Table of mean nearest-neighbour distance and density for crystals that contain titanium

Calculations with vdW-DF3-opt1 in Quantum ESPRESSO give the mean nearest-neighbour distance and density of the 15 crystals that contain titanium listed below. Mean atomic masses are given by the formula of each crystal and are not results of the calculations.

| crystal | mean atomic mass (u) | mean nearest-neighbour distance (Å) | density (g/cm³) |
|---|---|---|---|
| TiSi2 (Fddd) | 35 | 2.5337 | 4.1 |
| SrTiO3 (R-3c) | 37 | 2.0850 | 5.1 |
| TiS (NiAs type) | 40 | 2.4596 | 4.6 |
| ZrTiS6 (Pm) | 41 | 2.3037 | 3.6 |
| BaTiO3 (P4mm) | 47 | 2.0926 | 6.1 |
| Ba2TiSnO6 (Fm-3m) | 54 | 2.1650 | 6.7 |
| Ti2Nb4C3 (P-3m1) | 56 | 2.1594 | 6.9 |
| Ti3In (P4/mmm) | 65 | 2.8037 | 6.1 |
| Ti3Sn (Cu3Au type) | 66 | 2.9103 | 6.2 |
| TiMnIrGe (F-43m) | 92 | 2.5784 | 11.6 |
| TiTe2 (P6_3/mmc) | 101 | 2.7807 | 6.2 |
| TiTe2 (CdI2 type) | 101 | 2.7571 | 6.4 |
| TiTa (P-3m1) | 114 | 2.8522 | 10.9 |
| TiTa (P-6m2) | 114 | 2.8635 | 10.9 |
| TiTa (WC type) | 114 | 2.8931 | 10.9 |

Ti3Sn has the largest mean nearest-neighbour distance in the table, 2.9103 Å, and SrTiO3 has the smallest, at 2.0850 Å. Crystals with a larger mean nearest-neighbour distance mostly have a higher mean atomic mass as well. Compare TiSi2 with BaTiO3: a larger mean nearest-neighbour distance for TiSi2 (2.5337 Å against 2.0926 Å) comes with a lower mean atomic mass (35 u against 47 u).